The table that follows reports the maximum atomic spin moment and density of states near the Fermi level of 9 films with (110) faces, each calculated with LDA in SIESTA. All structures had previously been relaxed with PBE, a different method from the one used for the properties.

| crystal | crystal structure | film | max. spin moment of an atom (μB) | DOS within 0.2 eV of the Fermi level (states/eV per atom) |
|---|---|---|---|---|
| Al2CoNi(110) | P4/mmm | 6.1 Å | 0.0 | 0.6 |
| Al2CoCu(110) | P4/mmm | 12.2 Å | 0.0 | 0.6 |
| Ni2AuIr(110) | Pmmm | 8.7 Å | 0.3 | 1.7 |
| Ni2CuIr(110) | Pmmm | 6.4 Å | 0.5 | 1.7 |
| TiFe2Mo(110) | P4/mmm | 6.3 Å | 1.1 | 0.9 |
| CoRh(110) | P4/mmm | 7.5 Å | 1.8 | 1.7 |
| Ti2CrN3(110) | I4/mmm | 6.3 Å | 2.8 | 0.3 |
| FeNi(110) | P4/nmm | 5.3 Å | 3.0 | 1.2 |
| MnNiAs(110) | half-Heusler | 8.0 Å | 4.0 | 0.4 |

Averaged over the 3 crystals that contain cobalt, the maximum atomic spin moment is 0.6 μB, compared with 1.9 μB for the remaining ones. Within this table, the maximum atomic spin moment and the density of states near the Fermi level show no clear relation to each other.